# Minimum optical phonon frequency, maximum zone-centre phonon frequency without LO shift and volume per atom of crystals of space group P4/mmm

Listed here are 12 crystals of space group P4/mmm together with their minimum optical phonon frequency, maximum zone-centre phonon frequency without LO shift and volume per atom, each obtained from a PBE calculation in GPAW.

| crystal | min. optical phonon at Γ (cm⁻¹) | max. phonon at Γ, no LO shift (cm⁻¹) | volume per atom (Å³) |
|---|---|---|---|
| TaAl | 211.06 | 296.9 | 16.85 |
| Al2CoRu | 174.12 | 376.8 | 12.72 |
| TiAl6W | 128.09 | 363.9 | 15.46 |
| Al5Ni | 70.20 | 306.1 | 15.04 |
| Ni2HgSi | 59.81 | 312.6 | 13.57 |
| Zn2CdNi | 59.49 | 200.8 | 15.24 |
| Ta2Cu | 48.76 | 231.8 | 18.16 |
| SnSb | 19.00 | 104.2 | 29.46 |
| In3Ni | -29.61 | 144.3 | 21.35 |
| K5ICl4 | -38.80 | 183.1 | 34.79 |
| NaInS | -42.40 | 215.0 | 27.84 |
| ZrTiGe2O6 | -249.70 | 780.5 | 12.91 |

The maximum zone-centre phonon frequency without LO shift and the volume per atom largely move against each other, and a smaller volume per atom is found mostly among the crystals whose maximum zone-centre phonon frequency without LO shift is higher. Among the crystals that break the pattern are TaAl and Zn2CdNi, where a higher maximum zone-centre phonon frequency without LO shift for TaAl (296.9 cm⁻¹ against 200.8 cm⁻¹) goes with a larger volume per atom (16.85 Å³ against 15.24 Å³). Averaged over the 4 crystals that contain aluminium, the volume per atom is 15.02 Å³, against 21.66 Å³ for the rest.

Some frequencies in the table are listed with a negative sign. These are imaginary frequencies, and their presence means that the structure is not stable as given.